## Calculated minimum direct gap, electron affinity and surface energy of films with (11-20) faces

The minimum direct gap, electron affinity and surface energy were calculated for 8 films with (11-20) faces. The method is PBEsol. The program is Quantum ESPRESSO.

| crystal | crystal structure | film | minimum direct gap (eV) | electron affinity (eV) | surface energy (J/m²) |
|---|---|---|---|---|---|
| Zn2SeS(11-20) | P3m1 | 5.8 Å | 2.5 | 3.522 | 0.430 |
| AlGaAsN(11-20) | R3m | 3.6 Å | 2.3 | 3.529 | 0.276 |
| MgO2(11-20) | R-3m | 4.8 Å | 2.1 | 2.231 | 1.558 |
| GaBN2(11-20) | P3m1 | 5.7 Å | 2.0 | 3.271 | 0.353 |
| Al3Ga2SbAs4(11-20) | R3m | 4.1 Å | 1.7 | 3.783 | 0.563 |
| HgCdTe2(11-20) | R3m | 4.6 Å | 1.6 | 3.585 | 0.188 |
| Cd3HgTe3Se(11-20) | R3m | 6.8 Å | 1.2 | 3.983 | 0.262 |
| AlGa2As2P(11-20) | P3m1 | 5.9 Å | 0.5 | 5.016 | 0.820 |

Crystals with a larger electron affinity mostly have a smaller minimum direct gap. Compare Zn2SeS(11-20) and MgO2(11-20). Zn2SeS(11-20) has a larger electron affinity, 3.522 eV against 2.231 eV. Yet its minimum direct gap is larger, 2.5 eV against 2.1 eV. Zn2SeS(11-20) and HgCdTe2(11-20) are close in electron affinity (3.522 eV and 3.585 eV). They are far apart in minimum direct gap (2.5 eV and 1.6 eV).